Given below are elastic constant C33 and elastic constant C12 of 8 crystals of space group P3m1, as calculated with MACE-MPA-0 using MACE 0.3.16. Mean atomic masses are taken from the formulas, not from the calculations.

```
crystal     mean atomic mass (u)  C33 (GPa)  C12 (GPa)
GaB2P3                      30.7        274      62.77
ZrTiMoN3                    46.2        347     169.75
ZrHfSnO6                    53.8        289     156.22
Mg3HgSeS3                   56.1         80      43.36
NbCrWN3                     61.8        673     245.07
NiCuRu2                     81.1        339     145.67
MgZnCdTe3                   97.5         69      28.00
AgAuPd2Sn2                 125.9        113      97.18
```

Of all entries, NbCrWN3 has the highest elastic constant C33 (673 GPa) and MgZnCdTe3 the lowest (69 GPa). A higher elastic constant C12 mostly goes with a higher elastic constant C33 here. The trend is not followed by ZrHfSnO6 and NiCuRu2. The elastic constant C12 of ZrHfSnO6 is higher (156.22 GPa, against 145.67 GPa for NiCuRu2), while the elastic constant C33 of ZrHfSnO6, at 289 GPa, is lower than the 339 GPa of NiCuRu2.